**Computed values of density, volume per atom and band gap, crystals that contain barium**

The table below lists 12 crystals that contain barium with their density, volume per atom and band gap. All values were calculated with PBE in GPAW 26.7.0.

<table>
<tr><th>crystal</th><th>density (g/cm³)</th><th>volume per atom (Å³)</th><th>band gap (eV)</th></tr>
<tr><td>BaSrPt10 (P6/mmm)</td><td>15.5</td><td>19.5</td><td>0.000</td></tr>
<tr><td>Ba2HfTe4 (I4/mmm)</td><td>5.9</td><td>39.0</td><td>0.000</td></tr>
<tr><td>BaNaSnBiO6 (F-43m)</td><td>6.6</td><td>14.7</td><td>0.000</td></tr>
<tr><td>BaZrO3 (I4/mcm)</td><td>6.1</td><td>15.1</td><td>3.135</td></tr>
<tr><td>Ba2HfTiO6 (Amm2)</td><td>6.9</td><td>14.3</td><td>2.859</td></tr>
<tr><td>BaZr2TiPb2O9 (P3m1)</td><td>7.2</td><td>14.2</td><td>2.604</td></tr>
<tr><td>BaLaInO4 (I4mm)</td><td>6.6</td><td>16.4</td><td>2.868</td></tr>
<tr><td>BaS (P6_3/mmc)</td><td>3.5</td><td>40.3</td><td>2.501</td></tr>
<tr><td>Ba2I2O (Ibam)</td><td>4.8</td><td>37.6</td><td>3.090</td></tr>
<tr><td>Ba3BiP (P6_3/mmc)</td><td>5.1</td><td>42.5</td><td>0.000</td></tr>
<tr><td>BaSrAsI (R3m)</td><td>4.4</td><td>39.8</td><td>1.437</td></tr>
<tr><td>BaSrSn6 (Fm-3m)</td><td>6.5</td><td>30.0</td><td>0.000</td></tr>
</table>

Crystals with a larger volume per atom mostly have a lower density. This does not hold for BaSrPt10 and BaNaSnBiO6. The volume per atom of BaSrPt10 is larger (19.5 Å³ against 14.7 Å³), but its density of 15.5 g/cm³ is higher than the 6.6 g/cm³ of BaNaSnBiO6. The density of BaSrPt10 is higher than that of BaNaSnBiO6, despite its larger volume per atom. Its atoms are heavier on average (181.3 u against 58.4 u), and since density is mean atomic mass divided by volume per atom, this is what decides it. The volumes here come from PBE, which usually gives them slightly larger than measured. The densities are therefore slightly too low.